# Crystals of two elements: density and mean nearest-neighbour distance

The table lists density and mean nearest-neighbour distance for 17 crystals of two elements, calculated with PBEsol in Quantum ESPRESSO 7.5. Mean atomic masses come from the formulas, not from the calculations.

\begin{tabular}{lrrrr}
\hline
crystal & structure & mean atomic mass (u) & density (g/cm³) & mean nearest-neighbour distance (Å) \\
\hline
AuPt3 & C2/c & 196 & 21.0 & 2.76 \\
SnPb & P-6m2 & 163 & 7.2 & 2.87 \\
TlF & CsCl type & 112 & 10.1 & 2.88 \\
WSi & Cmmm & 106 & 12.4 & 2.54 \\
Ge5Sn & P3m1 & 80 & 5.4 & 2.49 \\
CoCu & NiAs type & 61 & 9.4 & 2.46 \\
Mo4N3 & I4/mmm & 61 & 9.4 & 2.11 \\
Si2Sn & P3m1 & 58 & 3.9 & 2.47 \\
Nb4C3 & R3m & 58 & 7.9 & 2.18 \\
TiNi & P4/nmm & 53 & 6.7 & 2.47 \\
Nb2S5 & P2/m & 49 & 3.5 & 2.37 \\
NiSi & CsCl type & 43 & 6.5 & 2.43 \\
Sc2O & I4\_1/amd & 35 & 3.9 & 2.18 \\
Al3Co & P-6m2 & 35 & 4.1 & 2.51 \\
MgS & P4\_2/mnm & 28 & 2.0 & 2.43 \\
SiO2 & Fddd & 20 & 2.4 & 1.62 \\
Li3N & P6\_3/mmc & 9 & 1.7 & 2.04 \\
\hline
\end{tabular}

Mean nearest-neighbour distance ranges from 1.62 Å for SiO2 to 2.88 Å for TlF. The mean atomic mass and the mean nearest-neighbour distance tend to rise together: a higher mean atomic mass mostly comes with a larger mean nearest-neighbour distance. Mo4N3 does not fit this trend. Its mean atomic mass is higher than that of Al3Co (61 u against 35 u), yet its mean nearest-neighbour distance is smaller (2.11 Å against 2.51 Å).